Below you'll find 12 crystals of space group R32 that contain oxygen with their effective electron mass and band gap. These are calculated values. The method was PBE, run in VASP. Mean atomic mass needs no calculation here. The formula alone gives it.

| crystal | mean atomic mass (u) | electron mass (mₑ) | band gap (eV) |
|---|---|---|---|
| LaAl2BO6 | 30 | 0.445 | 2.90 |
| YSc2AlO6 | 30 | 0.501 | 3.43 |
| CaHfAl2O6 | 37 | 0.700 | 3.86 |
| RbLiNb2O6 | 37 | 0.477 | 1.71 |
| LaGa2BO6 | 39 | 0.380 | 1.17 |
| SrSc2SnO6 | 39 | 0.410 | 1.34 |
| SrHfAl2O6 | 42 | 0.623 | 3.67 |
| GaInO3 | 47 | 0.164 | 1.38 |
| LaSc2BiO6 | 53 | 0.506 | 1.87 |
| LuScO3 | 54 | 2.760 | 4.29 |
| BaSnO3 | 61 | 0.341 | 1.13 |
| LaLu2SbO6 | 71 | 0.586 | 1.07 |

Crystals with a larger band gap mostly have a larger effective electron mass as well. It is a tendency, not a strict rule. LaAl2BO6 and LaLu2SbO6 go against this. LaAl2BO6 has the larger band gap, 2.90 eV against 1.07 eV. Yet its effective electron mass is smaller, 0.445 mₑ against 0.586 mₑ. A further case is GaInO3 next to LaGa2BO6. The band gap is 1.38 eV for GaInO3 and 1.17 eV for LaGa2BO6, which makes it larger for GaInO3. The effective electron mass of GaInO3, at 0.164 mₑ, is still smaller than that of LaGa2BO6, at 0.380 mₑ. For band gap, LuScO3 is at the top with 4.29 eV. LaLu2SbO6 is at the bottom with 1.07 eV. The 4 crystals that contain aluminium have a mean band gap of 3.46 eV. The others average 1.75 eV.